### Exercise on crystals that contain tellurium: band gap, density and mean nearest-neighbour distance

Using VASP at the r2SCAN level, we computed the band gap, density and mean nearest-neighbour distance of 6 crystals that contain tellurium. The table collects these results. The mean atomic mass is included for comparison. It is taken from the formula and does not depend on the calculations.

| crystal | structure | band gap (eV) | mean atomic mass (u) | density (g/cm³) | mean nearest-neighbour distance (Å) |
|---|---|---|---|---|---|
| MgZnTe2 | Cm | 2.33 | 86 | 4.60 | 2.6869 |
| SrCaTe2 | R-3m | 2.04 | 96 | 4.52 | 3.2486 |
| ZnCdTe2 | Pmn2_1 | 1.37 | 108 | 5.66 | 2.6943 |
| Rb2Pd3Te4 | Fddd | 0.65 | 111 | 5.75 | 2.9128 |
| CoCu2GeTe4 | I-42m | 0.00 | 96 | 6.02 | 2.5654 |
| Eu2HgTe2Se | I4/mmm | 0.00 | 140 | 7.26 | 3.0640 |

Crystals with a higher density mostly have a smaller band gap, although this is a tendency rather than a strict rule. MgZnTe2 and SrCaTe2 go against this. The density is higher for MgZnTe2 (4.60 g/cm³) than for SrCaTe2 (4.52 g/cm³), whereas the band gap of MgZnTe2, 2.33 eV, is larger than that of SrCaTe2, 2.04 eV.